## Films with (100) faces, ionisation energy, electron affinity and band gap

The table gives ionisation energy, electron affinity and band gap for 8 films with (100) faces, calculated with BLYP in SIESTA 5.4.2. Relaxation of the structures was done earlier, with PBEsol.

```json
[
  {"crystal": "TiO2(100)", "crystal structure": "C2/m", "film": "17.5 Å", "ionisation energy (eV)": 7.081, "electron affinity (eV)": 4.31, "band gap (eV)": 2.8},
  {"crystal": "NbCoO4(100)", "crystal structure": "C2/m", "film": "5.8 Å", "ionisation energy (eV)": 6.721, "electron affinity (eV)": 6.48, "band gap (eV)": 0.2},
  {"crystal": "NbGaO4(100)", "crystal structure": "I-4m2", "film": "5.7 Å", "ionisation energy (eV)": 6.226, "electron affinity (eV)": 4.36, "band gap (eV)": 1.9},
  {"crystal": "Na5Br2Cl3(100)", "crystal structure": "C2/m", "film": "9.1 Å", "ionisation energy (eV)": 5.889, "electron affinity (eV)": 1.25, "band gap (eV)": 4.6},
  {"crystal": "Al3As2P(100)", "crystal structure": "I-4m2", "film": "6.0 Å", "ionisation energy (eV)": 4.967, "electron affinity (eV)": 4.54, "band gap (eV)": 0.4},
  {"crystal": "GaCuO2(100)", "crystal structure": "Pna2_1", "film": "13.3 Å", "ionisation energy (eV)": 4.872, "electron affinity (eV)": 4.64, "band gap (eV)": 0.2},
  {"crystal": "BaCdPF(100)", "crystal structure": "P4/nmm", "film": "8.6 Å", "ionisation energy (eV)": 3.169, "electron affinity (eV)": 1.82, "band gap (eV)": 1.4},
  {"crystal": "KCu3S2(100)", "crystal structure": "C2/m", "film": "19.8 Å", "ionisation energy (eV)": 3.045, "electron affinity (eV)": 2.46, "band gap (eV)": 0.6}
]
```

Where the electron affinity is larger, the band gap is mostly smaller. An exception is TiO2(100). Its electron affinity, 4.31 eV, is larger than that of BaCdPF(100), 1.82 eV, but its band gap, 2.8 eV, is larger than the 1.4 eV of BaCdPF(100).